### Gap between filled and empty levels and maximum shift of a host atom of point defects in crystals that contain oxygen

The table we put together listed the gap between filled and empty levels and maximum shift of a host atom of 12 point defects in crystals that contain oxygen, all calculated with r2SCAN in VASP.

```
crystal	crystal structure	defect	gap between filled and empty levels (eV)	max. shift of a host atom (Å)
ScInSi2O7	C2	O vacancy (site 2 of 4), cell of 32 atoms	3.68	0.84
SiGeO4	P2_1/c	O vacancy (next to 1 Ge and 2 Si), cell of 35 atoms	3.41	0.30
AlGa2InO6	R3	In-on-Al antisite, cell of 40 atoms	3.35	0.23
Ga3PO7	R3m	O interstitial, cell of 34 atoms	3.08	0.66
MgNiO2	R-3m	O interstitial, cell of 29 atoms	2.17	0.68
SrWO4	I4_1/a	O vacancy, cell of 23 atoms	2.05	0.21
HfO2	Pca2_1	O vacancy (4-fold site), cell of 23 atoms	1.70	0.07
ZrHfO4	I4_1/a	Zr vacancy, cell of 23 atoms	0.75	0.24
LuYTa2O8	C2	Ta interstitial, cell of 25 atoms	0.58	0.30
CrGaO3	R3c	Cr vacancy, cell of 39 atoms	0.17	0.20
Zn2AlGa3O8	R-3m	Zn-on-Ga antisite, cell of 28 atoms	0.00	0.06
Mg4ZnO5	R-3m	Zn vacancy, cell of 39 atoms	0.00	0.10
```

Crystals whose gap between filled and empty levels was larger usually had a maximum shift of a host atom that was larger as well, with some exceptions. Take the O vacancy in SrWO4 and the Ta interstitial in LuYTa2O8. The O vacancy in SrWO4 had a larger gap between filled and empty levels (2.05 eV vs. 0.58 eV) but a smaller maximum shift of a host atom (0.21 Å vs. 0.30 Å), which went against the trend.